Calculated work function and density of states near the Fermi level for films that contain arsenic

Below are the work function and density of states near the Fermi level of 7 films that contain arsenic. All values were calculated with LDA in GPAW. The calculations used crystal structures that had been relaxed beforehand with r2SCAN.

```
crystal        crystal structure    film  work function (eV)  DOS within 0.2 eV of the Fermi level (states/eV per atom)
InAs(110)              rock salt  16.0 Å                 4.8                                                       0.61
LiCoAs(001)               P4/nmm  18.2 Å                 3.1                                                       0.82
NiAs(10-10)            NiAs type  15.6 Å                 5.1                                                       0.59
Sc6As2S(110)                C2/m  14.1 Å                 3.5                                                       1.29
NiAs2(100)                  Pnnm   9.5 Å                 5.0                                                       0.34
TaSiAs(100)               P4/nmm   5.2 Å                 4.9                                                       0.89
BaRh2As2(101)             I4/mmm   3.8 Å                 4.5                                                       1.17
```

The density of states near the Fermi level ranges from 0.34 states/eV per atom for NiAs2(100) to 1.29 states/eV per atom for Sc6As2S(110). Crystals with a higher density of states near the Fermi level mostly have a smaller work function. BaRh2As2(101) and LiCoAs(001) break the pattern. The density of states near the Fermi level is 1.17 states/eV per atom for BaRh2As2(101) and 0.82 states/eV per atom for LiCoAs(001), yet the work function of BaRh2As2(101), 4.5 eV, is larger than the 3.1 eV of LiCoAs(001).